For 8 films with (110) faces, the electron affinity, ionisation energy and minimum direct gap below were calculated with revTPSS in VASP 6.6.1. Crystal structures come from a prior relaxation with r2SCAN.

\begin{tabular}{lrrrrr}
\hline
crystal & crystal structure & film & electron affinity (eV) & ionisation energy (eV) & minimum direct gap (eV) \\
\hline
AgInTe2(110) & I-42d & 9.1 Å & 3.998 & 5.2 & 1.2 \\
TiSnS4(110) & Imma & 10.0 Å & 5.313 & 6.3 & 1.0 \\
Li2SiO3(110) & Cmc2\_1 & 14.0 Å & 1.186 & 5.7 & 4.6 \\
InSb(110) & zinc blende & 13.9 Å & 3.932 & 4.5 & 0.6 \\
TaRhO4(110) & I4\_1md & 9.5 Å & 5.827 & 6.5 & 0.7 \\
InAs(110) & zinc blende & 4.3 Å & 3.475 & 5.1 & 1.7 \\
MgTe2(110) & Pa-3 & 5.0 Å & 3.888 & 5.1 & 1.4 \\
CdGeAs2(110) & I-42d & 4.2 Å & 4.332 & 5.4 & 1.1 \\
\hline
\end{tabular}

Li2SiO3(110) has the largest minimum direct gap in the table (4.6 eV), and InSb(110) has the smallest (0.6 eV). Minimum direct gap and electron affinity mostly move in opposite directions here. One exception: TiSnS4(110) has a larger minimum direct gap than InSb(110) (1.0 eV against 0.6 eV), while its electron affinity is larger (5.313 eV against 3.932 eV).